**Mean nearest-neighbour distance, formation energy and density of crystals of four elements**

The following table gives calculated values of mean nearest-neighbour distance, formation energy and density for 7 crystals of four elements. All calculations used r2SCAN+D3(BJ)-ATM+SOC and were run in the unnamed code.

```json
[
  {"crystal": "BiSbSe2S (P2/m)", "mean nearest-neighbour distance (Å)": 2.8159, "formation energy (eV/atom)": -0.32, "density (g/cm³)": 6.4},
  {"crystal": "CdAg2GeTe4 (I-42m)", "mean nearest-neighbour distance (Å)": 2.6847, "formation energy (eV/atom)": -0.18, "density (g/cm³)": 5.9},
  {"crystal": "CdCu2GeTe4 (I-42m)", "mean nearest-neighbour distance (Å)": 2.6017, "formation energy (eV/atom)": -0.20, "density (g/cm³)": 6.0},
  {"crystal": "In4SbAsP2 (R3m)", "mean nearest-neighbour distance (Å)": 2.5964, "formation energy (eV/atom)": -0.29, "density (g/cm³)": 5.3},
  {"crystal": "Al4SbAsP2 (R3m)", "mean nearest-neighbour distance (Å)": 2.4151, "formation energy (eV/atom)": -0.52, "density (g/cm³)": 3.3},
  {"crystal": "ZnBeTeSe (P1)", "mean nearest-neighbour distance (Å)": 2.3614, "formation energy (eV/atom)": -0.61, "density (g/cm³)": 5.2},
  {"crystal": "Cu2HgGeS4 (I-42m)", "mean nearest-neighbour distance (Å)": 2.2951, "formation energy (eV/atom)": -0.44, "density (g/cm³)": 5.6}
]
```

A higher density mostly goes with a larger mean nearest-neighbour distance in this table. Compare Cu2HgGeS4 and Al4SbAsP2: the density is 5.6 g/cm³ for Cu2HgGeS4 and 3.3 g/cm³ for Al4SbAsP2, so Cu2HgGeS4 has the higher density. Its mean nearest-neighbour distance, however, is smaller: 2.2951 Å against 2.4151 Å. The largest mean nearest-neighbour distance in the table belongs to BiSbSe2S, with 2.8159 Å. The smallest belongs to Cu2HgGeS4, with 2.2951 Å.